### Birefringence, effective electron mass and electronic permittivity for a set of crystals that contain potassium

The table below lists the birefringence, effective electron mass and electronic permittivity of 7 crystals that contain potassium, calculated with r2SCAN+D3(BJ)-ATM in the unnamed plane-wave code.

| crystal | structure | birefringence, extraordinary less ordinary index | electron mass (mₑ) | electronic relative permittivity |
|---|---|---|---|---|
| RbKNb2O6 | R3m | -0.1107 | 0.88 | 4.846 |
| K2BrClO6 | R3m | -0.1301 | 0.89 | 2.581 |
| KF | rock salt | 0.0000 | 0.54 | 1.944 |
| K3TaO8 | I-42m | 0.0225 | 1.50 | 2.630 |
| KClO3 | R3m | -0.1204 | 1.05 | 2.413 |
| CsKNb2O6 | R3m | -0.1501 | 1.37 | 4.655 |
| KBrO3 | R3m | -0.1348 | 0.65 | 2.818 |

The effective electron mass ranges from 0.54 mₑ for KF to 1.50 mₑ for K3TaO8. No clear connection between the effective electron mass and the electronic permittivity can be seen among these crystals.

Calculations of this kind do not show whether all of these crystals can be made, and some of them exist only on paper.